This page collects calculated volume per atom, formation energy and density for 12 crystals that contain silicon. The calculations used PET-OMat-S as implemented in UPET. Mean atomic masses come directly from the formulas, not from the calculations.

```
crystal              volume per atom (Å³)  mean atomic mass (u)  formation energy (eV/atom)  density (g/cm³)
NbPd2MoSi2 (Pmn2_1)                14.884                  76.3                      -0.549              8.5
Si5GeC4 (Imm2)                     12.081                  26.1                       0.006              3.6
Mo5Si3 (P6_3/mcm)                  14.593                  70.5                      -0.284              8.0
MnNi2Si (Pm-3m)                    11.650                  50.1                      -0.310              7.1
Si3Sn2 (R3m)                       26.322                  64.3                       0.162              4.1
Ta3Si4As2 (C222)                   15.431                  89.4                      -0.310              9.6
Li18Si7Ge (P3m1)                   14.963                  15.2                      -0.260              1.7
CoNi3Si2Ge2 (P4mm)                 12.328                  54.6                      -0.293              7.3
VSi4C5 (P3m1)                      10.726                  22.3                      -0.123              3.5
ZrTaIr2Si2 (Pmn2_1)                15.542                 118.8                      -0.965             12.7
Si3Ge13 (P3m1)                     23.135                  64.3                       0.016              4.6
HfTiCo2Si2 (P2_1/m)                13.769                  66.7                      -0.833              8.0
```

The mean atomic mass mostly follows the density. A crystal whose density is higher usually also has a higher mean atomic mass. MnNi2Si goes against this tendency. Its density is higher than that of Si3Sn2 (7.1 g/cm³ against 4.1 g/cm³), yet its mean atomic mass is lower (50.1 u against 64.3 u).

The lower density of Si3Sn2 comes from the space its atoms occupy. Its volume per atom is 26.322 Å³, compared with 11.650 Å³ for MnNi2Si, and this outweighs its heavier atoms. The 4 crystals that contain germanium have a mean density of 4.3 g/cm³, the others one of 7.7 g/cm³. At the two ends of the density range are ZrTaIr2Si2, with 12.7 g/cm³, and Li18Si7Ge, with 1.7 g/cm³.